We calculated the Debye temperature, mean nearest-neighbour distance and elastic constant C12 of 14 crystals of space group R-3m with PET-OMat-S in UPET. The table reports the results.

| crystal | elastic Debye temperature (K) | mean nearest-neighbour distance (Å) | C12 (GPa) |
|---|---|---|---|
| RbBiTe2 | 153.2 | 3.32 | 12 |
| Y4MgScRu2 | 168.5 | 3.05 | 61 |
| SrHfSb2 | 207.4 | 3.04 | 28 |
| Ge2TeSe | 263.5 | 2.89 | 24 |
| Cu2AgPt | 276.7 | 2.68 | 114 |
| Pt4GeSe5 | 206.4 | 2.65 | 83 |
| NiAgRu2 | 384.8 | 2.59 | 158 |
| NiCuRu2 | 445.6 | 2.58 | 156 |
| TiTaSi2 | 293.9 | 2.55 | 81 |
| Cr6GaSi | 533.1 | 2.48 | 86 |
| Hf2Ta3N5 | 364.9 | 2.23 | 207 |
| Hf3RuN4 | 507.6 | 2.22 | 165 |
| Sc4AlN5 | 853.4 | 2.21 | 112 |
| BaCoF6 | 270.8 | 1.94 | 37 |

Where the Debye temperature is higher, the mean nearest-neighbour distance is usually smaller. Compare NiCuRu2 with BaCoF6. The Debye temperature is 445.6 K for NiCuRu2 and 270.8 K for BaCoF6. The mean nearest-neighbour distance, however, is 2.58 Å for NiCuRu2 and 1.94 Å for BaCoF6, so it is larger for NiCuRu2. Among these crystals, RbBiTe2 reaches the largest mean nearest-neighbour distance. The crystal with the smallest mean nearest-neighbour distance is BaCoF6.